Calculated with LDA in VASP, the distance to the site's neighbours and density of states near the Fermi level of 10 point defects in crystals that contain ruthenium are set out below.

```json
[
  {"crystal": "Ru2B3", "crystal structure": "P6_3/mmc", "defect": "16.7% C", "mean distance to neighbours (Å)": 1.628, "DOS within 0.4 eV of the Fermi level (states/eV per atom)": 0.475},
  {"crystal": "RuO2", "crystal structure": "rutile", "defect": "25% Co", "mean distance to neighbours (Å)": 1.879, "DOS within 0.4 eV of the Fermi level (states/eV per atom)": 0.594},
  {"crystal": "Ir3RuO8", "crystal structure": "C2/m", "defect": "12.5% N", "mean distance to neighbours (Å)": 1.919, "DOS within 0.4 eV of the Fermi level (states/eV per atom)": 0.424},
  {"crystal": "Nb4AlRuC2", "crystal structure": "P-3m1", "defect": "8.33% B", "mean distance to neighbours (Å)": 2.202, "DOS within 0.4 eV of the Fermi level (states/eV per atom)": 0.487},
  {"crystal": "AlRu", "crystal structure": "CsCl type", "defect": "Hg-doped, cell of 32 atoms", "mean distance to neighbours (Å)": 2.625, "DOS within 0.4 eV of the Fermi level (states/eV per atom)": 0.736},
  {"crystal": "Ru5Mo", "crystal structure": "P-6m2", "defect": "5% Co", "mean distance to neighbours (Å)": 2.626, "DOS within 0.4 eV of the Fermi level (states/eV per atom)": 0.925},
  {"crystal": "TiAlRu2", "crystal structure": "P4/mmm", "defect": "25% Ag", "mean distance to neighbours (Å)": 2.663, "DOS within 0.4 eV of the Fermi level (states/eV per atom)": 0.373},
  {"crystal": "NbRu3", "crystal structure": "Cu3Au type", "defect": "16.7% Co", "mean distance to neighbours (Å)": 2.682, "DOS within 0.4 eV of the Fermi level (states/eV per atom)": 1.075},
  {"crystal": "Al4CuRu", "crystal structure": "R-3m", "defect": "6.25% Zn", "mean distance to neighbours (Å)": 2.728, "DOS within 0.4 eV of the Fermi level (states/eV per atom)": 0.394},
  {"crystal": "Hf2Ru2AsP", "crystal structure": "P-6", "defect": "Pb-doped, cell of 36 atoms", "mean distance to neighbours (Å)": 2.783, "DOS within 0.4 eV of the Fermi level (states/eV per atom)": 0.495}
]
```

The largest distance to the site's neighbours in the table belongs to Pb-doped Hf2Ru2AsP, at 2.783 Å, and the smallest to Ru2B3 with 16.7% C, at 1.628 Å. In this table the density of states near the Fermi level and the distance to the site's neighbours show no clear relation.